# Crystals that contain iron: density of states near the Fermi level and net spin moment per atom

Each row gives one of 17 crystals that contain iron, with the density of states near the Fermi level and net spin moment per atom calculated with PBE in FLEUR MaX-R8.1. Structural relaxation preceded these calculations and used PBEsol.

\begin{tabular}{lrrr}
\hline
crystal & structure & DOS within 0.2 eV of the Fermi level (states/eV per atom) & net moment per atom (μB) \\
\hline
Fe2Co3Ni3 & P-4m2 & 0.74 & 1.48 \\
FeNiIr2 & P-6m2 & 1.09 & 0.35 \\
Ga2FeCo & P4/mmm & 0.73 & 0.09 \\
FeCoNi2 & Cmmm & 0.77 & 1.41 \\
Ti4FeCuIr2 & R-3m & 0.75 & 0.07 \\
Cr3Fe3Ge2 & Amm2 & 0.87 & 0.77 \\
FeNi3 & Cmmm & 1.02 & 1.14 \\
Fe2B & I4/mcm & 0.78 & 1.16 \\
Fe2CoNi2Pd3 & Amm2 & 0.66 & 1.26 \\
AlFeCu3Pd3 & P-4m2 & 0.59 & 0.45 \\
Fe5Co4Ni & Cmmm & 0.94 & 2.12 \\
Fe2P & P-62m & 1.00 & 0.94 \\
FeCoNi3Pd3 & P-4m2 & 1.19 & 1.00 \\
LaFeO3 & cubic perovskite & 0.49 & 0.54 \\
In2Fe3 & R-3m & 0.83 & 1.19 \\
MnInFeCo & F-43m & 1.26 & 1.36 \\
MnFeCoSn & F-43m & 0.79 & 1.02 \\
\hline
\end{tabular}

The net spin moment per atom ranges from 0.07 μB for Ti4FeCuIr2 to 2.12 μB for Fe5Co4Ni. Across these crystals, the net spin moment per atom gives no clear guide to the density of states near the Fermi level. A mean net spin moment per atom of 1.25 μB holds for the 7 crystals that contain nickel, and one of 0.76 μB for the others.